Calculated minimum direct gap, electron affinity and ionisation energy of films that contain indium

The table below gives the minimum direct gap, electron affinity and ionisation energy of 6 films that contain indium, all calculated with r2SCAN+SOC in the unnamed code. Structural relaxation had been carried out earlier with PBE.

```
crystal         crystal structure    film  minimum direct gap (eV)  electron affinity (eV)  ionisation energy (eV)
GaInSbP(11-20)                R3m   6.4 Å                      0.5                     4.7                     5.1
InAs(110)             zinc blende  17.5 Å                      0.6                     4.5                     5.0
ScInN2(110)                P4/mmm  11.5 Å                      0.8                     3.7                     3.9
AlInSbN(11-20)               P3m1   3.9 Å                      1.7                     3.6                     5.3
In2Te2S(010)                   Cm   4.3 Å                      2.0                     3.7                     5.6
AlInP2(11-20)                 R3m   8.1 Å                      2.1                     4.0                     5.8
```

The minimum direct gap ranges from 0.5 eV for GaInSbP(11-20) to 2.1 eV for AlInP2(11-20). Crystals with a larger minimum direct gap tend to have a higher ionisation energy as well, although the relation is not strict. Compared with GaInSbP(11-20), ScInN2(110) has the larger minimum direct gap (0.8 eV against 0.5 eV) and yet the lower ionisation energy (3.9 eV against 5.1 eV).